For 11 films with (11-20) faces I calculated the minimum direct gap and ionisation energy with PBE, using CP2K, and collected the results below. The geometries used here were relaxed with PBEsol first.

```
crystal            crystal structure             film  minimum direct gap (eV)  ionisation energy (eV)
SiGe(11-20)                     R-3m  3.9 Å, H-capped                     2.19                   5.050
Cd2TeSe(11-20)                  P3m1            6.7 Å                     1.84                   5.395
AlIn2SbAs2(11-20)               P3m1            4.3 Å                     1.62                   5.151
In3Sb2As(11-20)                 P3m1            4.5 Å                     1.47                   4.918
InN(11-20)                  wurtzite            3.5 Å                     1.33                   5.564
Ga3SbAs2(11-20)                 P3m1            8.2 Å                     1.06                   4.746
ZrSiC2(11-20)                 P6_3mc            6.7 Å                     0.84                   3.540
Al2CS(11-20)                    P3m1            5.2 Å                     0.81                   4.534
Ga4C3(11-20)                    R-3m            8.4 Å                     0.69                   4.429
In3SbAsP(11-20)                 P3m1            6.5 Å                     0.60                   4.911
K4HgP2(11-20)                   R-3m            8.4 Å                     0.35                   2.767
```

There is a rough trend. A higher ionisation energy usually comes with a larger minimum direct gap. This does not hold for InN(11-20) and SiGe(11-20), though: the ionisation energy of InN(11-20) is higher (5.564 eV compared with 5.050 eV), yet its minimum direct gap is smaller than that of SiGe(11-20) (1.33 eV compared with 2.19 eV). The 3 crystals that contain carbon have a mean minimum direct gap of 0.78 eV, the others one of 1.31 eV.